# Calculated volume per atom, band gap and density of crystals that contain iodine

The table lists the volume per atom, band gap and density of 9 crystals that contain iodine, calculated with WC in SIESTA 5.4.2. Mean atomic masses were taken from the chemical formulas, not from the calculations.

```
crystal    structure  volume per atom (Å³)  mean atomic mass (u)  band gap (eV)  density (g/cm³)
AuTe2I          Pmma                 30.16                144.77          0.000             7.97
PbI2            Pnma                 36.67                153.67          2.175             6.96
CuAgI2         P-4m2                 29.74                106.30          1.251             5.94
Rb2AuSbI6     P4/mmm                 40.62                125.11          0.000             5.11
Cs2LiGaI6     P4/mmm                 37.37                110.39          0.000             4.91
Cs2AgSbI6     P4/mmm                 42.83                125.69          0.000             4.87
Cs2LiInI6     P4/mmm                 40.02                114.90          0.000             4.77
Cs2LiAlI6     P4/mmm                 37.24                106.11          0.000             4.73
Rb2NaSbI6     P4/mmm                 43.54                107.71          0.000             4.11
```

Of all entries, Rb2NaSbI6 gave the largest volume per atom (43.54 Å³) and CuAgI2 the smallest (29.74 Å³). The volume per atom mostly fell as the density rose across the table. An exception appeared between Rb2AuSbI6 and Cs2LiAlI6. The density was 5.11 g/cm³ for Rb2AuSbI6 and 4.73 g/cm³ for Cs2LiAlI6, but the volume per atom was 40.62 Å³ and 37.24 Å³, so the volume per atom of Rb2AuSbI6 was larger. Rb2AuSbI6 came out denser than Cs2LiAlI6 while occupying more volume per atom. Its atoms weighed 125.11 u on average against 106.11 u for Cs2LiAlI6, and with density given by mean atomic mass over volume per atom, that accounted for the result. The 3 crystals that contain antimony had a mean volume per atom of 42.33 Å³. The others had a mean of 35.20 Å³.